This table gives calculated band gaps for 12 crystals that contain fluorine. The calculations used G0W0@PBE and were run in VASP. Relaxation of the structures was done separately, with PBE. Unlike the other columns, the mean atomic mass needs no calculation. The formula gives it.

| crystal | structure | band gap (eV) | mean atomic mass (u) |
|---|---|---|---|
| ScF3 | ReO3 type | 10.84 | 25 |
| Rb2HfF6 | P-3m1 | 10.44 | 51 |
| SrF2 | fluorite | 9.97 | 42 |
| BaF2 | fluorite | 9.50 | 58 |
| Rb2TiF6 | P-3m1 | 8.83 | 37 |
| RbF | rock salt | 8.78 | 52 |
| GaF3 | R-3c | 8.47 | 32 |
| KInF4 | I-4m2 | 7.56 | 38 |
| InF3 | ReO3 type | 7.18 | 43 |
| AgBF4 | Cmcm | 7.06 | 32 |
| HfGaN2F | P-6m2 | 2.44 | 59 |
| Ca2NF | P-3m1 | 2.43 | 28 |

Sorting by band gap leaves the mean atomic mass scattered without a visible pattern. The largest band gap belongs to ScF3 (10.84 eV), the smallest band gap to Ca2NF (2.43 eV).